## Calculated surface energy, ionisation energy and mean nearest-neighbour distance for films that contain phosphorus

Calculated surface energy, ionisation energy and mean nearest-neighbour distance are given for 16 films that contain phosphorus. The calculations were done with PBEsol in VASP.

```
crystal            crystal structure    film  surface energy (J/m²)  ionisation energy (eV)  mean nearest-neighbour distance (Å)
OsP2(010)                       Pnnm   8.8 Å                   2.16                     5.2                                2.247
Ag3SnP7(010)                  P2_1/m  16.5 Å                   0.98                     5.1                                2.281
AlP(11-20)                  wurtzite   5.8 Å                   0.97                     5.8                                2.332
Mg3P2(11-20)                   P-3m1  12.4 Å                   0.96                     4.3                                2.554
Al4AsP3(11-20)                   R3m   9.8 Å                   0.93                     5.6                                2.355
Al3Ga2As3P2(100)                Imm2   5.9 Å                   0.88                     5.3                                2.398
AlInAsP(010)                      Pm   6.1 Å                   0.76                     5.3                                2.429
GaAlP2(11-20)                    R3m   3.9 Å                   0.76                     5.8                                2.286
Ga5As2P3(11-20)                  R3m   3.9 Å                   0.62                     5.4                                2.321
In5SbAs2P2(100)                I-4m2   6.5 Å                   0.59                     4.7                                2.602
Ga5Sb2As2P(11-20)                R3m   8.2 Å                   0.56                     4.8                                2.451
In3SbP2(100)                    Imm2   8.6 Å                   0.54                     5.0                                2.575
Ga3Sb2P(100)                    Imm2   4.2 Å                   0.50                     5.0                                2.408
GaIn4Sb2P3(11-20)                R3m   6.4 Å                   0.50                     5.0                                2.550
In3SbAsP(11-20)                 P3m1   8.7 Å                   0.47                     4.9                                2.611
Ag3PS4(100)                   Pmn2_1  11.3 Å                   0.32                     5.6                                2.204
```

- Crystals with a higher ionisation energy mostly have a smaller mean nearest-neighbour distance. This is a tendency, not a strict rule.
- Al4AsP3(11-20) is an exception. Its ionisation energy is higher than that of OsP2(010) (5.6 eV against 5.2 eV). Yet its mean nearest-neighbour distance, 2.355 Å, is larger than that of OsP2(010), 2.247 Å.
- A mean ionisation energy of 5.6 eV is obtained for the 5 crystals that contain aluminium. The remaining crystals give 5.0 eV.